Table of distance to the site's neighbours, change in volume per atom and substitution energy for silicon-doped crystals

This file holds distance to the site's neighbours, change in volume per atom and substitution energy for 10 silicon-doped crystals. The values come from PET-OMAD-S calculations run in UPET 0.3.1.

| crystal | crystal structure | defect | mean distance to neighbours (Å) | change in volume (%) | substitution energy (eV) |
|---|---|---|---|---|---|
| InAlSb2 | R3m | Si-doped, cell of 28 atoms | 2.510 | -1.83 | 0.95 |
| GaIn3O6 | R3 | Si-doped, cell of 40 atoms | 1.847 | -1.15 | -1.66 |
| Al2Co | P2/m | Si-doped, cell of 24 atoms | 2.629 | -0.73 | -0.16 |
| Ti4Co7Ge6 | Im-3m | Si-doped, cell of 34 atoms | 2.293 | -0.49 | -0.67 |
| AlGa4InSb6 | P3m1 | Si-doped, cell of 36 atoms | 2.628 | -0.17 | 0.78 |
| In5As3P2 | R3m | Si-doped, cell of 30 atoms | 2.568 | 0.58 | 1.34 |
| Al2GaP3 | Imm2 | Si-doped, cell of 30 atoms | 2.386 | 0.88 | 2.01 |
| CaCuP | P6_3/mmc | Si-doped, cell of 24 atoms | 2.313 | 1.21 | 1.66 |
| ZrHfAl4C5 | R3m | Si-doped, cell of 33 atoms | 2.530 | 2.95 | 1.50 |
| Ta2GaC | P6_3/mmc | Si-doped, cell of 32 atoms | 2.340 | 3.22 | 3.48 |

In most cases, the change in volume per atom is larger where the substitution energy is higher. This is a tendency, not a rule. One exception is Si-doped InAlSb2. It has a higher substitution energy than Si-doped Ti4Co7Ge6 (0.95 eV against -0.67 eV), but its change in volume per atom is smaller (-1.83 % against -0.49 %).

Each defect is neutral. The reference for added or removed atoms is the pure element.